The table below lists volume per atom and maximum atomic spin moment for 10 crystals that contain chlorine, calculated with PBEsol in GPAW 26.7.0.

| crystal | volume per atom (Å³) | max. spin moment of an atom (μB) |
|---|---|---|
| K3MoCl6 (Fm-3m) | 29.61 | 2.3 |
| MnIn2CdCl6 (R3) | 27.54 | 4.3 |
| CdCuCl4 (I-4) | 27.02 | 0.5 |
| K4VBiCl12 (R-3m) | 26.84 | 0.6 |
| K2ReCl6 (Fm-3m) | 25.73 | 2.1 |
| MnBiS2Cl (C2/m) | 21.57 | 4.3 |
| Li6CoCl8 (Fm-3m) | 17.36 | 2.4 |
| Ca2CoCl2O2 (I4/mmm) | 15.49 | 1.9 |
| Mn2PCl (Cm) | 14.45 | 3.3 |
| CuPb2H4Cl2O4 (P4mm) | 14.26 | 0.6 |

Maximum atomic spin moment and volume per atom do not appear to be connected in any clear way here. Averaged over the 3 crystals that contain manganese, the maximum atomic spin moment is 4.0 μB. For the rest it is 1.5 μB.